# Computed band gap, ionisation energy and electron affinity across films with (10-10) faces

Calculated band gap, ionisation energy and electron affinity are given for 9 films with (10-10) faces, using HSEsol as implemented in VASP 6.6.1. Geometry relaxation had been carried out with PBE before these calculations.

| crystal | crystal structure | film | band gap (eV) | ionisation energy (eV) | electron affinity (eV) |
|---|---|---|---|---|---|
| BP(10-10) | wurtzite | 8.3 Å | 1.45 | 5.641 | 4.194 |
| CuCl(10-10) | wurtzite | 13.2 Å | 2.63 | 6.687 | 4.054 |
| Sn2PbS3(10-10) | P-3m1 | 14.5 Å | 1.17 | 5.200 | 4.034 |
| Zn2SeS(10-10) | P6_3mc | 6.8 Å | 2.61 | 6.393 | 3.786 |
| ZnS(10-10) | P6_3mc | 16.7 Å | 2.86 | 6.543 | 3.687 |
| ZnTe(10-10) | wurtzite | 11.3 Å | 2.37 | 5.796 | 3.428 |
| AlN(10-10) | wurtzite | 8.1 Å | 3.68 | 6.520 | 2.837 |
| CaMgS2(10-10) | R-3m | 5.6 Å | 2.99 | 5.296 | 2.305 |
| SiC(10-10) | wurtzite | 5.4 Å, H-capped | 4.39 | 5.730 | 1.337 |

With 4.194 eV, the electron affinity of BP(10-10) is the largest in the set. At the other end, SiC(10-10) has 1.337 eV. The data show a tendency for band gap to be smaller where electron affinity is larger. Compared with ZnTe(10-10), CuCl(10-10) has a larger electron affinity (4.054 eV versus 3.428 eV) and yet a larger band gap (2.63 eV versus 2.37 eV). CuCl(10-10) and Sn2PbS3(10-10) have nearly equal electron affinities (4.054 eV and 4.034 eV) but clearly different band gaps (2.63 eV and 1.17 eV).